A table of crystals of space group P3m1 with their density and mean nearest-neighbour distance

Each row is one of 7 crystals of space group P3m1. The density and mean nearest-neighbour distance come from calculations with SevenNet-l3i5. The program was SevenNet.

| crystal | density (g/cm³) | mean nearest-neighbour distance (Å) |
|---|---|---|
| TiSi3O8 | 1.893 | 1.636 |
| Al2PN | 2.796 | 2.010 |
| Si3Ge2C | 3.806 | 2.154 |
| In3SbAsN | 5.803 | 2.475 |
| ZnCd2HgS4 | 5.157 | 2.496 |
| Al4In2BiAs4P | 4.568 | 2.540 |
| CdS | 4.577 | 2.572 |

Crystals with a higher density tend to have a larger mean nearest-neighbour distance as well. The rule is not strict. Compare In3SbAsN and Al4In2BiAs4P. In3SbAsN has the higher density, 5.803 g/cm³ against 4.568 g/cm³. But its mean nearest-neighbour distance, 2.475 Å, is smaller than the 2.540 Å of Al4In2BiAs4P. The largest mean nearest-neighbour distance belongs to CdS, with 2.572 Å. The smallest mean nearest-neighbour distance belongs to TiSi3O8, with 1.636 Å.